# Calculated band gap, effective hole mass and formation energy for a set of crystals that contain carbon

Gathered in the table are 13 crystals that contain carbon, together with their band gap, effective hole mass and formation energy as calculated with the unnamed code using r2SCAN+D3(BJ)-ATM. The column of mean atomic masses derives from the formulas and not from the calculations.

```
crystal        structure  band gap (eV)  hole mass (mₑ)  formation energy (eV/atom)  mean atomic mass (u)
HfAlCN              P3m1           0.36            0.29                      -0.518                    58
TiSiC2               R3m           1.55            1.36                      -0.236                    25
NbBiC2            P6_3mc           0.59            0.46                       0.662                    81
H4C9SN2             C2/m           0.72            2.35                       0.076                    11
CuH12C4Br2N20       P4nc           1.25            1.16                      -0.029                    14
H6SeC8              P2_1           2.63            3.72                      -0.019                    12
C5Br4             P2_1/c           2.09            1.82                       0.107                    42
Te2H16C11            P-1           0.54            1.15                      -0.041                    14
Ga4C3               R-3m           0.55            0.37                       0.408                    45
CuH12C4I2N20        P4nc           1.11            1.04                       0.007                    17
H5SeC9ClO            P-1           1.31            5.98                      -0.132                    14
ZnH10C10N2F4      P2_1/c           2.92            3.56                      -0.563                    11
Cd2AgCCl            Imma           1.45            1.12                       0.160                    76
```

The effective hole mass spans the range from 0.29 mₑ for HfAlCN to 5.98 mₑ for H5SeC9ClO. In most of these crystals a higher mean atomic mass is matched by a smaller effective hole mass, although this holds as a tendency rather than a rule.

A counterexample is provided by C5Br4, whose mean atomic mass is higher than that of Te2H16C11 (42 u against 14 u) while its effective hole mass is larger (1.82 mₑ against 1.15 mₑ). The 7 crystals that contain hydrogen have a mean effective hole mass of 2.71 mₑ, compared with 0.90 mₑ for the remainder.